Below are 7 crystals of space group I-4 that contain nitrogen with their mean nearest-neighbour distance and lattice parameter c, all computed with rev-vdW-DF2 using CP2K.

| crystal | mean nearest-neighbour distance (Å) | c (Å) |
|---|---|---|
| BNO4 | 1.4159 | 6.0744 |
| Si5GeN8 | 1.7578 | 6.5899 |
| HfSi5N8 | 1.7653 | 6.6103 |
| ZrSi5N8 | 1.7663 | 6.6269 |
| SiGe5N8 | 1.8237 | 6.7801 |
| HfGe5N8 | 1.8817 | 6.9587 |
| Ge5SnN8 | 1.8819 | 7.0582 |

For these crystals, mean nearest-neighbour distance and lattice parameter c follow one and the same order without exception. No crystal in the table exceeds Ge5SnN8 in mean nearest-neighbour distance (1.8819 Å), and none falls below BNO4 (1.4159 Å).